## Crystals of two elements: mean nearest-neighbour distance and density

The rows hold 20 crystals of two elements. Their mean nearest-neighbour distance and density are calculated values, obtained with revTPSS in VASP 6.6.1. Mean atomic mass comes from the formula alone, not from the calculations.

| crystal | structure | mean nearest-neighbour distance (Å) | mean atomic mass (u) | density (g/cm³) |
|---|---|---|---|---|
| Ge7C | P3m1 | 2.2975 | 65.05 | 5.296 |
| Li3Au | Fm-3m | 2.7081 | 54.45 | 5.914 |
| NaH | rock salt | 2.3931 | 12.00 | 1.454 |
| RbF | rock salt | 2.8451 | 52.23 | 3.766 |
| CaSe | rock salt | 2.9708 | 59.52 | 3.770 |
| InAg3 | Cu3Au type | 2.9257 | 109.61 | 10.278 |
| Sb2O3 | P-3m1 | 2.2485 | 58.30 | 6.973 |
| MnAl | CsCl type | 2.5270 | 40.96 | 5.476 |
| AlP | zinc blende | 2.3735 | 28.98 | 2.337 |
| HfC | P6_3mc | 2.1656 | 95.25 | 11.117 |
| Na3P | ReO3 type | 2.7570 | 24.99 | 0.990 |
| W2C | Pnnm | 2.1041 | 126.56 | 17.130 |
| MgF2 | fluorite | 2.1386 | 20.77 | 3.435 |
| GeO2 | I4_1/amd | 1.8961 | 34.88 | 5.343 |
| GaRu | CsCl type | 2.5881 | 85.40 | 10.626 |
| Ni3Ge | Cu3Au type | 2.4821 | 62.18 | 9.549 |
| LaP | rock salt | 3.0168 | 84.94 | 5.137 |
| HgTe | zinc blende | 2.8494 | 164.09 | 7.650 |
| MgGa5 | P-6m2 | 2.8104 | 62.15 | 5.705 |
| GeSn | wurtzite | 2.6534 | 95.67 | 5.504 |

In this table the mean atomic mass neither rises nor falls with the mean nearest-neighbour distance in any clear way. W2C and MgF2 have nearly the same mean nearest-neighbour distance, 2.1041 Å and 2.1386 Å. Their mean atomic mass differs clearly, 126.56 u against 20.77 u.